The following table gives the mean nearest-neighbour distance and density of 9 crystals that contain indium, as calculated in SIESTA with AM05. No calculation was needed for the mean atomic mass, since it follows from the formula.

| crystal | structure | mean nearest-neighbour distance (Å) | density (g/cm³) | mean atomic mass (u) |
|---|---|---|---|---|
| InAg3 | Cu3Au type | 2.948 | 10.0 | 109.61 |
| InAlSb2 | Cm | 2.841 | 6.4 | 96.33 |
| Al2GaInTe2Se2 | C2 | 2.664 | 5.0 | 81.46 |
| In3SbAsP | Imm2 | 2.660 | 5.3 | 95.35 |
| GaIn5SbAs5 | Cm | 2.613 | 5.5 | 95.02 |
| Ga2In6SbAsP6 | Cm | 2.503 | 4.8 | 75.68 |
| Ga3InAsP3 | P3m1 | 2.410 | 4.5 | 61.48 |
| InN | zinc blende | 2.178 | 6.7 | 64.41 |
| Ga2InN3 | I-4m2 | 2.002 | 6.4 | 49.38 |

- The mean nearest-neighbour distance ranges from 2.002 Å for Ga2InN3 to 2.948 Å for InAg3.
- The mean atomic mass and the mean nearest-neighbour distance mostly move in the same direction. A crystal with a higher mean atomic mass usually also has a larger mean nearest-neighbour distance.
- Comparing In3SbAsP with Al2GaInTe2Se2 shows an exception. The mean atomic mass of In3SbAsP is higher (95.35 u against 81.46 u), while its mean nearest-neighbour distance is smaller (2.660 Å against 2.664 Å).